**Table of formation energy and effective electron mass for crystals that contain zirconium**

This table holds calculated formation energy and effective electron mass for 14 crystals that contain zirconium. The method is PBE, the program VASP 6.6.1.

```
crystal        structure  formation energy (eV/atom)  electron mass (mₑ)
ZrHfTi2O8            I-4                       -3.26               3.810
Mg2Zr3O8          P6_3mc                       -3.13               1.976
BaZrAl2O6           Imm2                       -2.91               1.553
SrLiLaZr3O9         P3m1                       -3.18               1.305
KScZr2O6          P4/mmm                       -2.88               0.905
Sr2ZrTiO6           Pmm2                       -3.21               0.795
ZrSi2GeO8           P2/m                       -2.44               0.670
ZrHfS4                Pc                       -1.48               0.663
Mg2ZrTiO6           Amm2                       -2.79               0.525
ZrGeO4            P2_1/c                       -2.44               0.497
ZrSi5C6               R3                       -0.16               0.489
ZrSn3S8             R-3m                       -0.61               0.472
PbZrO3              I4/m                       -2.47               0.422
Sr4Zr2SnPbO12       P4/m                       -2.64               0.384
```

The effective electron mass mostly falls as the formation energy rises: a higher formation energy tends to mean a smaller effective electron mass. One exception is ZrHfS4. Its formation energy is higher than that of Sr4Zr2SnPbO12, -1.48 eV/atom against -2.64 eV/atom, but its effective electron mass is larger, 0.663 mₑ against 0.384 mₑ. BaZrAl2O6 and Sr2ZrTiO6 also run against the tendency, since the formation energy is higher for BaZrAl2O6 (-2.91 eV/atom against -3.21 eV/atom) but the effective electron mass of BaZrAl2O6 (1.553 mₑ) is larger than that of Sr2ZrTiO6 (0.795 mₑ). The mean formation energy is -2.85 eV/atom among the 11 crystals that contain oxygen and -0.75 eV/atom among the rest.